# Density, volume per atom and transverse speed of sound of crystals that contain germanium

The table below lists the density, volume per atom and transverse speed of sound of 11 crystals that contain germanium, all calculated with r2SCAN in the unnamed code.

\begin{tabular}{lrrrr}
\hline
crystal & structure & density (g/cm³) & volume per atom (Å³) & transverse speed of sound (km/s) \\
\hline
Ge2SeS & P4/mmm & 5.07 & 20.980 & 3.18 \\
TiGeO4 & Cmmm & 5.17 & 9.884 & 5.09 \\
ZnCu2GeSe4 & I-42m & 5.54 & 21.770 & 2.33 \\
GeSe & rock salt & 5.68 & 22.178 & 2.93 \\
Ge3Sn2C & Imm2 & 5.83 & 22.169 & 2.77 \\
GeSn2Te3Se & Cm & 6.00 & 30.501 & 1.60 \\
GeSn4C3 & P-43m & 6.41 & 18.891 & 3.14 \\
TiMoSi2Ge2 & F222 & 6.55 & 14.582 & 4.10 \\
Cd2Ge & antifluorite & 7.10 & 23.203 & 1.43 \\
YAgGe & P-62m & 7.22 & 20.659 & 2.80 \\
Mn2CdReGe2 & Cccm & 8.60 & 17.811 & 2.55 \\
\hline
\end{tabular}

Where the volume per atom is larger, the transverse speed of sound is mostly lower. The tendency has exceptions, among them Ge2SeS and Mn2CdReGe2. Although the volume per atom of Ge2SeS is larger, at 20.980 Å³ against 17.811 Å³, its transverse speed of sound is higher: 3.18 km/s against 2.55 km/s.

Calculations of this kind cannot tell whether all of these crystals can actually be made, and some of them exist only on paper.